Computed values for films with (100) faces that contain oxygen: electron affinity and band gap

The following table gathers 8 films with (100) faces that contain oxygen. For each of them, the electron affinity and band gap were obtained by calculation with PBE0@PBE in GPAW 26.7.0. All crystal structures were first relaxed with a different method, namely LDA, and then used in these calculations.

| crystal | crystal structure | film | electron affinity (eV) | band gap (eV) |
|---|---|---|---|---|
| HfO2(100) | P4_2/nmc | 7.0 Å | 1.002 | 6.24 |
| ZrHfO4(100) | Pmmn | 5.3 Å | 1.070 | 4.98 |
| CO2(100) | P4_12_12 | 8.0 Å | 2.553 | 7.25 |
| AlGaO3(100) | C2/m | 11.5 Å | 2.573 | 5.91 |
| ZnO(100) | P4_2/mnm | 5.6 Å | 3.195 | 4.05 |
| InHO2(100) | Pmn2_1 | 8.1 Å | 3.767 | 4.10 |
| HfGeO4(100) | Cmmm | 6.5 Å | 5.402 | 4.34 |
| SiGeO4(100) | Pmn2_1 | 4.1 Å | 5.987 | 2.90 |

The band gap tends to run against the electron affinity. Crystals whose electron affinity is larger mostly show a smaller band gap, though not in every case. Compare HfGeO4(100) with ZnO(100). The electron affinity is 5.402 eV for HfGeO4(100) and 3.195 eV for ZnO(100), so that of HfGeO4(100) is larger. Even so, the band gap of HfGeO4(100), 4.34 eV, is larger than that of ZnO(100), 4.05 eV. The electron affinity spans a range from 1.002 eV for HfO2(100) up to 5.987 eV for SiGeO4(100).